### Point defects in crystals that contain fluorine: gap between filled and empty levels and maximum atomic spin moment

Here we collect calculated gap between filled and empty levels and maximum atomic spin moment for 11 point defects in crystals that contain fluorine. The calculations used r2SCAN and were run in the unnamed plane-wave code. The crystal structures had been relaxed with PBEsol before these calculations.

| crystal | crystal structure | defect | gap between filled and empty levels (eV) | max. spin moment of an atom (μB) |
|---|---|---|---|---|
| CoF2 | P4_2/mnm | Fe-doped, −1.6% biaxial strain in the (001) plane, cell of 24 atoms | 0.081 | 3.41 |
| Li4Co3OF8 | Cm | Co vacancy (site 1 of 3), cell of 47 atoms | 0.106 | 2.62 |
| MgF2 | P4_2/mnm | F interstitial, cell of 25 atoms | 2.111 | 0.45 |
| BaInBO3F2 | P-62c | In vacancy, cell of 47 atoms | 0.580 | 0.43 |
| K2TiF6 | P-3m1 | F vacancy, cell of 26 atoms | 0.000 | 0.38 |
| K2NaAlF6 | Fm-3m | Hg-doped, cell of 40 atoms | 0.000 | 0.32 |
| CdPtF6 | R-3 | Cd vacancy, cell of 31 atoms | 0.000 | 0.24 |
| RbKAlAgF6 | F-43m | K vacancy, cell of 39 atoms | 0.000 | 0.18 |
| CsKAs2F12 | P-1 | 25% Si | 0.235 | 0.17 |
| RbKAs2F12 | P-1 | Si-doped, cell of 32 atoms | 0.252 | 0.16 |
| CsAs4F13 | I-4 | O-doped, cell of 36 atoms | 1.442 | 0.16 |

In this table there is no clear relation between the gap between filled and empty levels and the maximum atomic spin moment. The mean gap between filled and empty levels is 0.097 eV for the 5 crystals that contain potassium and 0.720 eV for all others.